We look at 12 crystals of space group R-3m in this table. The density and volume per atom were calculated with PBEsol, using Quantum ESPRESSO. The column for mean atomic mass needs no calculation. The formula gives it directly.

| crystal | mean atomic mass (u) | density (g/cm³) | volume per atom (Å³) |
|---|---|---|---|
| BaPb3 | 189.7 | 9.7 | 32.45 |
| ZnPb3Se4 | 125.4 | 8.1 | 25.56 |
| LiHg3O2 | 106.8 | 9.3 | 19.16 |
| Cd2TeS | 96.1 | 6.9 | 23.08 |
| LiYTe2 | 87.8 | 5.3 | 27.43 |
| NiAuS2 | 79.9 | 7.9 | 16.73 |
| BaSi2 | 64.5 | 4.0 | 26.53 |
| CoNi | 58.8 | 9.4 | 10.38 |
| Zr2PC | 56.4 | 6.1 | 15.23 |
| Ni4SiGe | 55.9 | 7.4 | 12.55 |
| Nb6MoN7 | 53.7 | 8.6 | 10.40 |
| Ba2SrNb2O8 | 52.0 | 5.2 | 16.70 |

Compare the volume per atom with the mean atomic mass. On the whole, a larger volume per atom comes with a higher mean atomic mass. Take Ba2SrNb2O8 and CoNi. The volume per atom of Ba2SrNb2O8 is larger, 16.70 Å³ against 10.38 Å³. But its mean atomic mass is lower, 52.0 u against 58.8 u.